## Computed values for hydrogen vacancies: maximum atomic spin moment, gap between filled and empty levels and defect formation energy

I calculated the maximum atomic spin moment, gap between filled and empty levels and defect formation energy of 8 hydrogen vacancies with PBEsol, using VASP, and put the results in the table below.

| crystal | crystal structure | defect | max. spin moment of an atom (μB) | gap between filled and empty levels (eV) | defect formation energy (eV) |
|---|---|---|---|---|---|
| LiH | rock salt | H vacancy, cell of 53 atoms | 0.0 | 0.51 | 0.6 |
| RbH | rock salt | H vacancy, cell of 31 atoms | 0.0 | 0.35 | 0.9 |
| Sr2H2BrCl | P4mm | H vacancy, cell of 23 atoms | 0.1 | 0.71 | 1.4 |
| NaHS | P2_1/m | H vacancy, cell of 35 atoms | 0.4 | 0.13 | 1.7 |
| KPH2SO3 | Cm | H vacancy, cell of 31 atoms | 0.3 | 0.03 | 2.4 |
| NaH2N | Fddd | H vacancy, cell of 31 atoms | 0.6 | 0.44 | 2.6 |
| AlHO2 | Pmn2_1 | H vacancy, cell of 31 atoms | 0.4 | 0.42 | 2.9 |
| CdHClO | P6_3mc | H vacancy, cell of 31 atoms | 0.7 | 0.16 | 3.2 |

I see a tendency for a larger maximum atomic spin moment to come with a higher defect formation energy, with a few entries that don't follow it. It doesn't hold for every pair. For the H vacancy in NaHS I get a maximum atomic spin moment of 0.4 μB and a defect formation energy of 1.7 eV, for the H vacancy in KPH2SO3 a maximum atomic spin moment of 0.3 μB and a defect formation energy of 2.4 eV, so the H vacancy in NaHS has the larger maximum atomic spin moment but its defect formation energy is lower. Taking only the 3 crystals that contain oxygen, the average maximum atomic spin moment is 0.5 μB. The remaining crystals average 0.2 μB.

All defects here are neutral, with energies given for atoms exchanged with the pure elements.